Below are 8 crystals that contain arsenic with their Fermi velocity, density of states near the Fermi level and density. We computed them with r2SCAN+rVV10, using VASP.

| crystal | structure | mean Fermi velocity (×10⁵ m/s) | DOS within 0.2 eV of the Fermi level (states/eV per atom) | density (g/cm³) |
|---|---|---|---|---|
| ZrAs | rock salt | 7.7 | 0.476 | 6.824 |
| AlSbAsP | R3m | 10.0 | 0.316 | 4.331 |
| AlInAs2 | P4/mmm | 6.4 | 0.487 | 5.864 |
| NbAs | rock salt | 5.7 | 0.859 | 7.642 |
| GaBSbAs | R3m | 9.5 | 0.333 | 5.852 |
| WAs | I4_1md | 4.3 | 0.580 | 13.363 |
| GaAlAs2 | P4/mmm | 6.7 | 0.481 | 5.552 |
| Ni2AsI | R3m | 2.6 | 1.094 | 6.607 |

In density, AlSbAsP sits at the bottom with 4.331 g/cm³. WAs sits at the top with 13.363 g/cm³. The Fermi velocity and the density mostly run against each other: a higher Fermi velocity usually means a lower density.

ZrAs is an exception. Its Fermi velocity is higher than that of AlInAs2 (7.7 ×10⁵ m/s against 6.4 ×10⁵ m/s), but its density is higher (6.824 g/cm³ against 5.864 g/cm³). NbAs and Ni2AsI break the trend too. The Fermi velocity is 5.7 ×10⁵ m/s for NbAs and 2.6 ×10⁵ m/s for Ni2AsI, so it is higher for NbAs. The density is 7.642 g/cm³ for NbAs and 6.607 g/cm³ for Ni2AsI, so NbAs's density is higher.